Using PBE as implemented in VASP, we computed the distance to the site's neighbours and change in volume per atom of 10 point defects in crystals that contain zinc. The table below summarizes these values.

| crystal | crystal structure | defect | mean distance to neighbours (Å) | change in volume (%) |
|---|---|---|---|---|
| Zn5Cd2Te6S | R3m | 6.67% Ga | 2.7919 | 0.7 |
| Cu2ZnSnS4 | I-4 | Nb-doped, cell of 32 atoms | 2.3657 | -0.8 |
| Zn2CdSeS2 | Imm2 | Br-doped, cell of 30 atoms | 2.7868 | 2.3 |
| ZnCdTeSe | Pmm2 | As-doped, cell of 32 atoms | 2.5256 | -0.3 |
| Mg2Zn3O5 | R3m | Al-doped, cell of 30 atoms | 1.8178 | -0.2 |
| ZnCdSe2 | P3m1 | Al-doped, cell of 32 atoms | 2.4961 | 1.5 |
| ZnCd2S3 | P3m1 | Al-doped, cell of 24 atoms | 2.3504 | 1.7 |
| ZnGa2O4 | spinel | N-doped, cell of 28 atoms | 2.0067 | 0.4 |
| Mg5Zn2O7 | I4/mmm | 10% Ga | 2.1820 | 2.2 |
| Zn3HgSe2S2 | Cm | 8.33% Al | 2.3596 | 1.1 |

Of all the entries, Zn5Cd2Te6S with 6.67% Ga reaches the largest distance to the site's neighbours, 2.7919 Å, whereas Al-doped Mg2Zn3O5 shows the smallest, 1.8178 Å. Across these crystals, knowing the change in volume per atom says little about the distance to the site's neighbours. The mean distance to the site's neighbours is 2.0022 Å among the 3 crystals that contain oxygen and 2.5252 Å among the rest.